The data cover 10 crystals of three elements. Their Young's modulus and bulk modulus were computed in SevenNet at the SevenNet-0+D3(BJ) level.

| crystal | structure | Young's modulus (GPa) | bulk modulus (GPa) |
|---|---|---|---|
| NbCuO3 | R-3c | 143 | 209.82 |
| MgGeO3 | R32 | 231 | 172.81 |
| Ga2CdO4 | spinel | 132 | 169.10 |
| GePbO4 | Pmn2_1 | 163 | 152.33 |
| MgZr2O5 | Cmcm | 143 | 140.96 |
| NaGaO2 | Pna2_1 | 79 | 75.37 |
| SiCO4 | C222_1 | 128 | 53.22 |
| Sb2Te2S | R3m | 17 | 34.33 |
| BaTl2O2 | R-3m | 19 | 32.81 |
| SnSiO4 | P2 | 34 | 24.33 |

Among these crystals, the Young's modulus is highest for MgGeO3 (231 GPa). It is lowest for Sb2Te2S (17 GPa). The Young's modulus mostly rises with the bulk modulus. Crystals with a higher bulk modulus usually show a higher Young's modulus. Sb2Te2S and SnSiO4 form an exception. The bulk modulus of Sb2Te2S is 34.33 GPa, against 24.33 GPa for SnSiO4. The Young's modulus of Sb2Te2S is 17 GPa, which is lower than the 34 GPa of SnSiO4.